The table lists the mean nearest-neighbour distance and surface energy of 13 films that contain oxygen, which we calculate with MACE-MPA-0 in MACE.

| crystal | crystal structure | film | mean nearest-neighbour distance (Å) | surface energy (J/m²) |
|---|---|---|---|---|
| SiO2(110) | rutile | 14.8 Å | 1.758 | 1.0 |
| GeSnO4(100) | I-4m2 | 7.8 Å | 1.909 | 0.8 |
| Ag3O4(010) | P2_1/c | 4.6 Å | 2.025 | 0.7 |
| InCu3O2(0001) | R-3m | 9.8 Å | 1.932 | 0.1 |
| BSbO4(100) | I-4 | 4.8 Å | 1.508 | 1.0 |
| SrSb2O6(10-11) | P-31m | 10.5 Å | 2.045 | 0.9 |
| TiIrO4(100) | Cmmm | 12.8 Å | 1.957 | 1.0 |
| SrZrO3(001) | Pnma | 5.8 Å | 2.118 | 1.0 |
| MgGeO3(001) | C2/c | 7.6 Å | 1.797 | 1.2 |
| Mg3Zn2O5(100) | C2/m | 12.9 Å | 2.043 | 2.1 |
| MgZn3Cd2O6(10-10) | P31m | 5.1 Å | 1.972 | 0.8 |
| MgZnO2(11-20) | P3m1 | 9.9 Å | 1.951 | 1.1 |
| AlInO3(010) | Cc | 12.1 Å | 1.821 | 1.2 |

Across the table, the surface energy does not follow the mean nearest-neighbour distance in any clear way. Mg3Zn2O5(100) has the highest surface energy in the table (2.1 J/m²), and InCu3O2(0001) has the lowest surface energy (0.1 J/m²). Averaged over the 4 crystals that contain magnesium, the surface energy is 1.3 J/m², compared with 0.9 J/m² for the rest.